Here are 7 films that contain silicon, each with its ionisation energy, electron affinity and band gap. The numbers come from calculations with PBEsol, run in SIESTA 5.4.2. These calculations start from structures relaxed with r2SCAN.

| crystal | crystal structure | film | ionisation energy (eV) | electron affinity (eV) | band gap (eV) |
|---|---|---|---|---|---|
| ZrSiGe2O8(010) | Cmmm | 9.6 Å | 6.78 | 5.068 | 1.715 |
| Si3C(11-20) | P3m1 | 6.7 Å | 4.60 | 4.421 | 0.182 |
| Cu2SiTe3(100) | Imm2 | 4.2 Å | 4.66 | 3.790 | 0.870 |
| ZrSiO4(110) | I4_1/amd | 7.0 Å | 7.69 | 3.698 | 3.990 |
| Si2Ge3Sn(11-20) | P3m1 | 6.1 Å, H-capped | 4.63 | 3.114 | 1.521 |
| SiO2(010) | Cc | 4.4 Å | 8.39 | 2.725 | 5.666 |
| SiC(11-20) | wurtzite | 6.2 Å, H-capped | 5.27 | 1.971 | 3.295 |

The ionisation energy spans a range from 4.60 eV for Si3C(11-20) to 8.39 eV for SiO2(010). The ionisation energy and the band gap mostly move together. A higher ionisation energy usually comes with a larger band gap. ZrSiGe2O8(010) and SiC(11-20) go against this tendency. ZrSiGe2O8(010) has the higher ionisation energy, 6.78 eV against 5.27 eV. Yet its band gap is smaller, 1.715 eV against 3.295 eV. Among the crystals, 3 contain oxygen. Their mean ionisation energy is 7.62 eV, compared with 4.79 eV for the others.